Computed bulk modulus, elastic constant C44 and elastic constant C11 of selected crystals that contain carbon

The table below lists the bulk modulus, elastic constant C44 and elastic constant C11 of 7 crystals that contain carbon, calculated with rVV10 in the unnamed plane-wave code.

\begin{tabular}{lrrrr}
\hline
crystal & structure & bulk modulus (GPa) & C44 (GPa) & C11 (GPa) \\
\hline
Ti2Se2C & I4/mmm & 52.34 & 14 & 217 \\
Ti2Te2C & I4/mmm & 46.48 & 15 & 173 \\
Co2CCl2 & P-3m1 & 60.90 & 7 & 155 \\
ZnCdC2N4 & R-3m & 99.61 & 10 & 110 \\
TeCO & R3m & 9.03 & 4 & 13 \\
Se2C & rutile & 7.94 & 3 & 8 \\
CS2 & rutile & 7.57 & 3 & 8 \\
\hline
\end{tabular}

On the whole, the elastic constant C11 is higher where the elastic constant C44 is higher. Ti2Te2C and Ti2Se2C go against this tendency. The elastic constant C44 is higher for Ti2Te2C (15 GPa) than for Ti2Se2C (14 GPa), whereas the elastic constant C11 of Ti2Te2C, 173 GPa, is lower than that of Ti2Se2C, 217 GPa.